# Crystals that contain oxygen compared by band gap and formation energy

We report here the band gap and formation energy of 12 crystals that contain oxygen. Each value comes from an MS2 calculation run in VASP 6.6.1.

```
crystal,structure,band gap (eV),formation energy (eV/atom)
As2SeO2,I4/mmm,0.000,-0.557
Sr6SnPbO2,Fm-3m,0.000,-1.556
NaSbO3,cubic perovskite,0.000,-1.681
SnO2,fluorite,0.534,-1.683
GeSnO4,I-4m2,1.618,-1.751
NbAlPb2O6,Pmm2,1.790,-2.244
PbTiO3,cubic perovskite,1.869,-2.478
KNbO3,cubic perovskite,1.664,-2.547
K2TaNbO6,Fm-3m,1.924,-2.665
TiO2,fluorite,1.624,-3.025
Mg4HfTiO8,P222_1,4.023,-3.147
ZrHfTi2O8,P422,3.250,-3.409
```

GeSnO4 and TiO2 have nearly the same band gap (1.618 eV and 1.624 eV), but their formation energy differs clearly: −1.751 eV/atom against −3.025 eV/atom. The band gap and the formation energy tend to move in opposite directions: a larger band gap usually comes with a lower formation energy. An exception is found in PbTiO3 and TiO2. The band gap is 1.869 eV for PbTiO3 and 1.624 eV for TiO2, so PbTiO3 has the larger band gap, while its formation energy, −2.478 eV/atom, is higher than that of TiO2, −3.025 eV/atom. Among the entries, 4 contain titanium. Their mean band gap is 2.692 eV, compared with 0.941 eV for the rest.